## Computed mean nearest-neighbour distance and Fermi velocity of crystals of two elements

Below are 12 crystals of two elements with their mean nearest-neighbour distance and Fermi velocity. Each value was calculated in CP2K with rev-vdW-DF2.

```
crystal     structure  mean nearest-neighbour distance (Å)  mean Fermi velocity (×10⁵ m/s)
InPd        CsCl type                               2.8543                           9.268
TaMo2            Fmmm                               2.7252                           7.731
IrTe2       CdI2 type                               2.7029                           5.024
AgW3             P2/m                               2.6892                           3.804
Cu3Pt      Cu3Au type                               2.6353                           5.990
Ga2Pt    antifluorite                               2.5989                           9.431
WSe2        CdI2 type                               2.5684                           3.922
NiCu2          I4/mmm                               2.5054                           4.587
CoMo2        fluorite                               2.4708                           3.270
WP             I4_1md                               2.4630                           4.715
TiH2         fluorite                               1.9053                           1.915
TiH          P4_2/mmc                               1.8629                           2.466
```

Crystals with a larger mean nearest-neighbour distance mostly have a higher Fermi velocity as well. There are exceptions. IrTe2 is an exception. Its mean nearest-neighbour distance is larger than that of Ga2Pt (2.7029 Å against 2.5989 Å). Yet its Fermi velocity is lower: 5.024 ×10⁵ m/s against 9.431 ×10⁵ m/s.